## Calculated band gaps of crystals of space group I4/mmm

We calculate the band gaps of 7 crystals of space group I4/mmm. We use PBEsol and run the calculations in Quantum ESPRESSO 7.5. The table below shows the results. We list the mean atomic mass for comparison. It comes from the formula, not from the calculations.

| crystal | mean atomic mass (u) | band gap (eV) |
|---|---|---|
| Na2Li3F5 | 16 | 6.879 |
| Mg3Sn2O5 | 39 | 1.008 |
| Zn3Br4F2 | 62 | 1.678 |
| SrFe2As2 | 70 | 0.000 |
| SrTa2Bi2O9 | 72 | 2.199 |
| TiTa2W2C5 | 84 | 0.000 |
| Ag2Te | 114 | 0.000 |

The table shows a trend. The band gap is usually smaller in crystals whose mean atomic mass is higher. An exception is SrTa2Bi2O9 against Mg3Sn2O5: SrTa2Bi2O9 has the higher mean atomic mass of the two (72 u against 39 u), yet its band gap of 2.199 eV is larger than that of Mg3Sn2O5 (1.008 eV).